# Volume per atom and density across crystals of space group C2/m

PET-MAD-S 1.6 calculations in UPET 0.3.1 gave the volume per atom and density listed here for 11 crystals of space group C2/m. Unlike the other columns, the mean atomic mass is taken from the formula.

```
crystal       volume per atom (Å³)  density (g/cm³)  mean atomic mass (u)
Hf3Ti2NbC6                  11.494             9.59                  66.3
YSc2N3                      12.481             4.90                  36.8
CrP2                        12.648             4.99                  38.0
S                           19.830             2.68                  32.1
Ge4Sn                       25.336             5.36                  81.8
CdBiS2Br                    25.410             6.08                  93.1
Cs2PdPt2S4                  27.405             6.00                  99.0
Ge3Sn2Te5                   29.087             6.24                 109.3
BaZrSb6                     31.901             6.24                 119.9
Pb8Te4Se3S                  31.967             7.91                 152.3
Cs2LaYZn2Te6                37.991             5.06                 115.8
```

On the whole, the volume per atom is larger where the mean atomic mass is higher. Hf3Ti2NbC6 and S are an exception. With 66.3 u against 32.1 u, Hf3Ti2NbC6 has the higher mean atomic mass, yet its volume per atom of 11.494 Å³ is smaller than the 19.830 Å³ of S. At 37.991 Å³, the volume per atom of Cs2LaYZn2Te6 is the largest in the table. At 11.494 Å³, that of Hf3Ti2NbC6 is the smallest.